# Point defects in crystals that contain oxygen: distance to the site's neighbours and change in volume per atom

Below are the distance to the site's neighbours and change in volume per atom of 16 point defects in crystals that contain oxygen. Each value comes from a PET-OMat-S calculation carried out in UPET.

```
crystal     crystal structure                      defect  mean distance to neighbours (Å)  change in volume (%)
BaSb2O6                 P-31m  Sr-doped, cell of 54 atoms                             2.67                 −1.24
Sr5CdO6                  Pmmm  La-doped, cell of 24 atoms                             2.48                  2.00
HfSiO4                   Cmmm                       25% P                             2.38                 18.09
ZnGa2O4                spinel   F-doped, cell of 28 atoms                             2.21                  2.66
BaSrScTaO6              F-43m  Pb-doped, cell of 40 atoms                             2.18                  2.15
Zr3GeO8                 I-42m   V-doped, cell of 24 atoms                             2.15                 −2.58
Mg2ZnO3                  Immm  Ga-doped, cell of 30 atoms                             2.14                  2.02
ScZnInO4                 Imma  Mn-doped, cell of 28 atoms                             2.10                 −0.92
WSnO5                      Pm   V-doped, cell of 28 atoms                             2.05                 −1.11
LiTa2AgO6                  R3  Nb-doped, cell of 40 atoms                             2.03                  0.21
NaLiAg2O2                C2/c  Co-doped, cell of 24 atoms                             2.01                  1.91
Ni3TeO6                    R3  Al-doped, cell of 40 atoms                             1.98                 −0.82
WO3                    P6/mmm                    16.7% Cu                             1.94                 −0.99
Ta2O5                    Pbam  Mo-doped, cell of 28 atoms                             1.92                 −1.42
CdAs2O6                 P-31m  Si-doped, cell of 27 atoms                             1.80                 −1.56
SiGeO4                 C222_1  Al-doped, cell of 24 atoms                             1.75                  2.91
```

Knowing the change in volume per atom of one of these crystals tells us little about its distance to the site's neighbours.